**Computed values of formation energy, density of states near the Fermi level and volume per atom for crystals that contain niobium**

Listed below are the calculated formation energy, density of states near the Fermi level and volume per atom of 10 crystals that contain niobium. All values come from SCAN calculations carried out in VASP.

```
crystal             formation energy (eV/atom)  DOS within 0.2 eV of the Fermi level (states/eV per atom)  volume per atom (Å³)
Ti2NbAl6 (C222)                         -0.160                                                        1.0                 16.59
Nb3Sn (Cu3Au type)                      -0.176                                                        0.9                 18.80
Nb3Ge (Cu3Au type)                      -0.258                                                        0.9                 17.18
TiNbSi2 (P-6m2)                         -0.387                                                        0.4                 15.38
NbRh3 (Cu3Au type)                      -0.570                                                        0.5                 14.34
NbP (rock salt)                         -0.612                                                        0.7                 16.33
NbMo3N4 (P2/m)                          -0.620                                                        0.5                 10.20
TaNbP2 (Pmm2)                           -1.000                                                        0.2                 15.71
NbVN2 (Pmm2)                            -1.224                                                        0.1                  9.83
TiNbPb2O6 (P4/mmm)                      -2.400                                                        0.2                 12.77
```

As a general tendency, the density of states near the Fermi level is higher where the formation energy is higher. The tendency does not hold for every pair. For TiNbSi2, the formation energy is higher than for NbP (-0.387 eV/atom and -0.612 eV/atom), but the density of states near the Fermi level is lower (0.4 states/eV per atom and 0.7 states/eV per atom). Among these crystals, the formation energy of Ti2NbAl6 is the highest, at -0.160 eV/atom. That of TiNbPb2O6 is the lowest, at -2.400 eV/atom.